Calculations with HSE06 in VASP were performed for 7 point defects in crystals that contain tellurium, and the resulting maximum gap near the Fermi level and maximum atomic spin moment are collected in the table below. All calculations were performed on structures previously relaxed with r2SCAN.

```
crystal    crystal structure                                      defect  max. gap near the Fermi level (eV)  max. spin moment of an atom (μB)
Li2ZrTeO6                 R3                  Nb-doped, cell of 40 atoms                               3.871                              0.26
CdTe             zinc blende                                    12.5% Si                               0.690                              0.38
YSiTe3                     –  Si-on-Te antisite, sheet, cell of 40 atoms                               1.409                              0.44
MgMnTeO6                P312           Mn interstitial, cell of 28 atoms                               1.620                              2.98
GaInTe2               I4/mcm                  Ni-doped, cell of 32 atoms                               0.511                              1.01
CrGeTe3                    –  Te-on-Cr antisite, sheet, cell of 30 atoms                               0.909                              3.39
InGeSbTe4                  –           Cd-doped, sheet, cell of 28 atoms                               0.684                              0.06
```

Nb-doped Li2ZrTeO6 is found to have the largest maximum gap near the Fermi level in the table (3.871 eV), while Ni-doped GaInTe2 has the smallest (0.511 eV). No clear relation between the maximum gap near the Fermi level and the maximum atomic spin moment is seen in this table.